Worked example: band gap, ionisation energy and electron affinity of films that contain indium

The following table collects the band gap, ionisation energy and electron affinity for 9 films that contain indium. Every entry comes from a calculation with RPBE in SIESTA 5.4.2. Keep in mind that the geometries come from an earlier relaxation with PBEsol.

```
crystal             crystal structure    film  band gap (eV)  ionisation energy (eV)  electron affinity (eV)
InCu3O2(0001)                    R-3m  13.0 Å           0.30                    4.08                    3.78
AlInSbP(11-20)                    R3m  10.5 Å           0.36                    4.44                    4.08
GaInN2(100)                    Pmn2_1   5.0 Å           0.74                    4.98                    4.24
AlGa3In2As6(10-10)               P31m  18.4 Å           0.97                    4.66                    3.69
AlIn2Cu3O6(100)                  C2/m   5.1 Å           1.16                    5.22                    4.06
YSc2InN4(100)                  I4/mmm   4.6 Å           1.35                    3.07                    1.72
GaInAs2(11-20)                    R3m   4.2 Å           1.77                    4.96                    3.19
ScInN2(010)                    Pna2_1   3.5 Å           2.02                    4.13                    2.12
AlInO3(010)                        Cc   6.1 Å           2.17                    6.28                    4.12
```

The electron affinity ranges from 1.72 eV for YSc2InN4(100) up to 4.24 eV for GaInN2(100). Now compare ionisation energy with electron affinity. On the whole, the crystals with a higher ionisation energy are also the ones whose electron affinity is larger. Compare GaInAs2(11-20) and InCu3O2(0001). GaInAs2(11-20) has the higher ionisation energy, 4.96 eV against 4.08 eV. But its electron affinity, 3.19 eV, is smaller than the 3.78 eV of InCu3O2(0001). Compare GaInN2(100) and GaInAs2(11-20). Their ionisation energy is nearly the same (4.98 eV and 4.96 eV), but their electron affinity differs clearly: 4.24 eV against 3.19 eV.